## Films with (110) faces and their ionisation energy, band gap and electron affinity

We look at the ionisation energy, band gap and electron affinity of 8 films with (110) faces. The numbers are calculated, not measured. The method is PW91, and the program is PySCF. These calculations use structures that were relaxed with PBEsol.

```
crystal	crystal structure	film	ionisation energy (eV)	band gap (eV)	electron affinity (eV)
BN(110)	zinc blende	5.1 Å	6.62	2.64	4.0
AlAgS2(110)	I-42d	4.0 Å	6.46	2.72	3.7
CdS(110)	zinc blende	8.2 Å	6.04	1.77	4.3
SnSe2(110)	I-42d	8.2 Å	5.85	1.13	4.7
AgCl(110)	rock salt	9.6 Å	5.48	0.85	4.6
HgS(110)	zinc blende	10.4 Å	5.43	0.61	4.8
HgTe(110)	zinc blende	9.2 Å	4.83	0.67	4.2
BaS(110)	–	11 Å, Ba at the surface	3.64	1.64	2.0
```

The band gap and the ionisation energy tend to go together. A larger band gap mostly comes with a higher ionisation energy. Compare BaS(110) with AgCl(110). The band gap of BaS(110) is larger, 1.64 eV against 0.85 eV. But the ionisation energy of BaS(110) is lower, 3.64 eV against 5.48 eV. Of all crystals in the table, BN(110) has the highest ionisation energy, at 6.62 eV. The lowest ionisation energy belongs to BaS(110), at 3.64 eV.